## Table of maximum gap near the Fermi level and maximum atomic spin moment for point defects in crystals that contain selenium

Here we list 8 point defects in crystals that contain selenium together with their maximum gap near the Fermi level and maximum atomic spin moment. The values are results of PBE calculations that we run in VASP. We take the structures from an earlier relaxation with PBEsol.

| crystal | crystal structure | defect | max. gap near the Fermi level (eV) | max. spin moment of an atom (μB) |
|---|---|---|---|---|
| W2MoSe3S3 | – | Br-doped, sheet, cell of 27 atoms | 1.3 | 0.352 |
| Al2TeSe | – | 16.7% As, sheet | 1.2 | 0.214 |
| Li4PbSe2I2 | P4/mmm | Pb-on-Se antisite, cell of 36 atoms | 0.5 | 0.851 |
| HfSeS | – | Se vacancy, sheet, cell of 35 atoms | 1.0 | 0.000 |
| MgZn4Se4S | R3m | Bi-doped, cell of 30 atoms | 1.3 | 0.412 |
| Sb4Te2SeS3 | – | Sn-doped, sheet, cell of 40 atoms | 0.4 | 0.137 |
| WSeS | – | W-on-S antisite, sheet, cell of 36 atoms | 0.8 | 1.435 |
| BaSe | rock salt | H interstitial, cell of 33 atoms | 1.0 | 0.181 |

At the top of the range for maximum atomic spin moment stands the W-on-S antisite in WSeS with 1.435 μB. At the bottom stands the Se vacancy in HfSeS with 0.000 μB. Sorting by maximum gap near the Fermi level does not bring the maximum atomic spin moment values into any clear order.